## Computed surface energy, electron affinity and minimum direct gap for films that contain germanium

Calculated surface energy, electron affinity and minimum direct gap (method r2SCAN, code unnamed) are tabulated for 17 films that contain germanium.

\begin{tabular}{lrrrrr}
\hline
crystal & crystal structure & film & surface energy (J/m²) & electron affinity (eV) & minimum direct gap (eV) \\
\hline
HgGeS(11-20) & P3m1 & 10.7 Å & 0.2 & 4.162 & 1.4 \\
Sc2GeTe3Se(010) & Imm2 & 14.5 Å & 0.3 & 4.167 & 0.6 \\
Ag2GeTeS2(100) & Imm2 & 6.2 Å & 0.3 & 4.475 & 1.1 \\
Cu2GeTeS2(100) & Imm2 & 7.8 Å & 0.4 & 4.576 & 0.5 \\
Mg4SiGe(101) & P4/mmm & 14.5 Å & 0.7 & 2.705 & 0.7 \\
Si3Ge2SnC2(11-20) & P3m1 & 9.0 Å & 0.8 & 4.656 & 0.3 \\
GeO2(100) & rutile & 11.1 Å & 1.2 & 5.880 & 2.9 \\
MgGeN2(11-20) & P3m1 & 6.4 Å & 1.3 & 3.750 & 1.5 \\
TiGeO4(010) & Cmmm & 9.6 Å & 1.3 & 6.575 & 1.2 \\
ZnGeO3(001) & Pnma & 10.0 Å & 1.4 & 5.317 & 2.1 \\
ZnGeN2(11-20) & R3m & 4.8 Å & 1.5 & 4.956 & 1.0 \\
CdGeN2(010) & Pna2\_1 & 13.7 Å & 1.6 & 4.591 & 1.4 \\
SiGeN2O(100) & P2\_1 & 9.5 Å & 1.8 & 3.481 & 3.6 \\
GeN2(001) & Pa-3 & 9.4 Å & 1.9 & 3.652 & 2.1 \\
SiGeO4(100) & C2/m & 13.1 Å & 1.9 & 5.484 & 1.4 \\
TiPtGe(110) & half-Heusler & 4.2 Å & 2.0 & 4.089 & 0.4 \\
Ge3N4(0001) & P6\_3/m & 7.7 Å & 2.3 & 4.974 & 1.2 \\
\hline
\end{tabular}

The electron affinity ranges from 2.705 eV for Mg4SiGe(101) to 6.575 eV for TiGeO4(010). There is no clear relation between surface energy and electron affinity in this table.